Calculations with MACE-MPA-0, performed in MACE 0.3.16, provide the bulk modulus, maximum zone-centre phonon frequency without LO shift, shear modulus and Poisson's ratio of 16 crystals that contain caesium, which are shown in the table.

| crystal | structure | bulk modulus (GPa) | max. phonon at Γ, no LO shift (cm⁻¹) | shear modulus (GPa) | Poisson's ratio |
|---|---|---|---|---|---|
| CsAlSe2 | Fd-3m | 28 | 333.50 | 3.90 | 0.43 |
| CsZn2 | cubic Laves | 10 | 68.25 | 5.47 | 0.27 |
| CsTlI2 | P4/mmm | 12 | 75.05 | 5.97 | 0.29 |
| CsCaI3 | Cmcm | 13 | 181.97 | 6.56 | 0.29 |
| Cs2InAuI6 | P4/mmm | 18 | 139.31 | 7.67 | 0.31 |
| CsSnI2Br | P4/mmm | 18 | 51.09 | 8.26 | 0.30 |
| CsSnBr3 | cubic perovskite | 19 | 57.31 | 9.33 | 0.29 |
| Cs3NbO8 | I-42m | 31 | 817.76 | 12.36 | 0.33 |
| CsLuCdS3 | Cmcm | 23 | 300.55 | 14.73 | 0.24 |
| CsErSe4 | P4/nbm | 38 | 227.61 | 17.47 | 0.30 |
| Cs2ScInH6 | Fm-3m | 26 | 1146.82 | 19.34 | 0.20 |
| CsNiP3O9 | R3 | 45 | 1190.49 | 30.21 | 0.23 |
| CsNb2BiO7 | P4/mmm | 76 | 874.44 | 34.97 | 0.30 |
| CsLiBi2O6 | R3 | 44 | 557.34 | 35.55 | 0.18 |
| CsYHf2O6 | P4/mmm | 165 | 796.67 | 80.99 | 0.29 |
| Cs2TaNbO6 | Fm-3m | 166 | 734.88 | 106.42 | 0.24 |

As a rule, though not without exceptions, the crystals whose bulk modulus is higher are also those whose shear modulus is higher. The comparison of CsAlSe2 with CsSnI2Br runs against this pattern. Although CsAlSe2 has a higher bulk modulus (28 GPa versus 18 GPa), its shear modulus of 3.90 GPa is lower than that of CsSnI2Br (8.26 GPa). The bulk modulus ranges from 10 GPa for CsZn2 to 166 GPa for Cs2TaNbO6. Averaged over the 6 crystals that contain oxygen, the bulk modulus is 88 GPa. For the remaining crystals the mean is 20 GPa.